# On the density of states near the Fermi level and mean nearest-neighbour distance of crystals that contain tungsten

The following table gives the density of states near the Fermi level and mean nearest-neighbour distance of 13 crystals that contain tungsten. Every value in it was calculated with r2SCAN+rVV10 in the unnamed plane-wave code.

```
crystal	DOS within 0.2 eV of the Fermi level (states/eV per atom)	mean nearest-neighbour distance (Å)
W2N (P-31m)	0.520	2.06
NbWSe4 (P-6m2)	0.439	2.56
Ti2WSe6 (C2/m)	0.504	2.53
HfWSe4 (P3m1)	0.269	2.60
ZrWGe2 (P-6m2)	0.843	2.57
PtWSe2S2 (C2/m)	0.422	2.44
NiW2 (fluorite)	1.185	2.48
TaWS4 (Cm)	0.354	2.42
WSnSe4 (P3m1)	0.246	2.62
WPI (P6_3mc)	0.244	2.56
Ru3W (P6_3/mmc)	1.013	2.68
Ni4W (I4/m)	0.865	2.50
Nb4WCN4 (R3m)	0.391	2.17
```

I find the largest mean nearest-neighbour distance for Ru3W, at 2.68 Å, and the smallest for W2N, at 2.06 Å. Here mean nearest-neighbour distance and density of states near the Fermi level do not follow each other in any obvious way.